## Shear modulus, density and Debye temperature computed for a set of crystals that contain aluminium

The table lists the shear modulus, density and Debye temperature of 7 crystals that contain aluminium, calculated with PET-OMat-S in UPET 0.3.1.

```
crystal         structure  shear modulus (GPa)  density (g/cm³)  elastic Debye temperature (K)
AlIn3BiAs3            R3m                18.37              5.5                         195.24
Y2AlGaP4               Cm                11.40              3.2                         214.53
AlGa3InSb4As           Cm                26.31              5.1                         242.59
Al2GaCd3As3Se3         Cm                25.56              4.8                         256.38
Ta2AlCu              Pmmm                54.70             11.8                         286.50
Al4NiPt2Ru           Pmmm                62.78             10.0                         350.87
YSc2AlN4               Cm               113.18              4.6                         717.59
```

As a tendency, the Debye temperature was higher for crystals with a higher shear modulus. AlIn3BiAs3 was an exception when compared with Y2AlGaP4. Its shear modulus was higher, 18.37 GPa against 11.40 GPa, and yet its Debye temperature was lower, 195.24 K against 214.53 K. Of the entries, 3 contain gallium. Their mean shear modulus was 21.09 GPa, compared with 62.26 GPa for the others.